Crystals of two elements: calculated formation energy, bulk modulus and density

This table collects the calculated formation energy, bulk modulus and density of 10 crystals of two elements. VASP serves for all calculations, which use r2SCAN.

| crystal | structure | formation energy (eV/atom) | bulk modulus (GPa) | density (g/cm³) |
|---|---|---|---|---|
| Au4W | I4/m | 0.45 | 189 | 18.94 |
| ThIr2 | cubic Laves | −0.89 | 218 | 18.04 |
| PaN | NiAs type | −1.33 | 199 | 13.28 |
| RuGe2 | I4/mcm | −0.09 | 168 | 8.78 |
| Ac3La | Cu3Au type | 0.01 | 22 | 7.73 |
| Ag2Te | I4/mmm | −0.05 | 55 | 7.61 |
| TlCl | rock salt | −1.16 | 22 | 5.99 |
| SrIn2 | P6/mmm | −0.54 | 27 | 5.65 |
| Ge3C | P-4m2 | 0.52 | 105 | 5.63 |
| Sr3As2 | Immm | −1.25 | 28 | 3.39 |

The density and the bulk modulus follow a common trend: where the density is higher, the bulk modulus is usually higher too. Compared with Ge3C, Ac3La has a higher density (7.73 g/cm³ against 5.63 g/cm³), yet a lower bulk modulus (22 GPa against 105 GPa), contrary to the trend.